So we have 9 crystals that contain tellurium. For each, the table shows the Poisson's ratio and volume per atom, calculated with MACE-MPA-0. The code was MACE 0.3.16.

| crystal | structure | Poisson's ratio | volume per atom (Å³) |
|---|---|---|---|
| BeSnTeC | I2_12_12_1 | 0.356 | 19.195 |
| KHgTe | C2/m | 0.325 | 36.888 |
| MgHgTe2 | P3m1 | 0.328 | 35.815 |
| LaTe | rock salt | 0.312 | 34.095 |
| CdPbTeSe | R3m | 0.326 | 29.393 |
| BiSb3Te4Se2 | Cm | 0.264 | 33.474 |
| Ga4GeSb2Te | I-42m | 0.289 | 28.608 |
| MnZnTe2 | C2/m | 0.293 | 24.233 |
| MgZnAlCuTe4 | I-4 | 0.322 | 30.252 |

The Poisson's ratio runs from 0.264 for BiSb3Te4Se2 up to 0.356 for BeSnTeC. Compare the volume per atom with the Poisson's ratio. There's no clear pattern in this table.

These results say nothing about whether the crystals can be made. Some of them have only been proposed on paper.